### Density of states near the Fermi level, density and mean nearest-neighbour distance of crystals that contain tin

In this section we compare 10 crystals that contain tin. With PBE in GPAW, we calculate their density of states near the Fermi level, density and mean nearest-neighbour distance, which the table lists. We obtain the mean atomic mass from the formula, not from the calculations.

| crystal | structure | DOS within 0.2 eV of the Fermi level (states/eV per atom) | mean atomic mass (u) | density (g/cm³) | mean nearest-neighbour distance (Å) |
|---|---|---|---|---|---|
| Mn2FeSnO6 | R3 | 0.6 | 38.0 | 5.69 | 2.0043 |
| VSn2 | P6_422 | 0.7 | 96.1 | 8.01 | 2.8927 |
| Si3GeSnC3 | Pmm2 | 0.2 | 39.0 | 4.67 | 2.0310 |
| PtSnPbC | P3m1 | 0.5 | 133.3 | 10.23 | 2.3775 |
| LiAgSn | P6_3/mmc | 0.3 | 77.8 | 6.39 | 2.8608 |
| Cd3Sn3B2C2 | P-6m2 | 0.2 | 73.9 | 6.75 | 2.3317 |
| LiTlSnSb2 | P-4m2 | 0.3 | 114.7 | 5.38 | 2.9918 |
| Mn6GeSnC2 | P4/mmm | 0.8 | 54.5 | 7.94 | 2.0771 |
| HfSnSe4 | P4/mmm | 0.6 | 102.2 | 6.73 | 2.8457 |
| NbSnPbC | P3m1 | 0.6 | 107.7 | 8.07 | 2.3260 |

Crystals with a higher mean atomic mass tend to have a larger mean nearest-neighbour distance as well. The trend breaks for PtSnPbC and VSn2. Although the mean atomic mass of PtSnPbC is higher (133.3 u, compared with 96.1 u for VSn2), the mean nearest-neighbour distance of PtSnPbC is smaller (2.3775 Å, compared with 2.8927 Å). The largest mean nearest-neighbour distance we find is that of LiTlSnSb2, 2.9918 Å, and the smallest mean nearest-neighbour distance is that of Mn2FeSnO6, 2.0043 Å.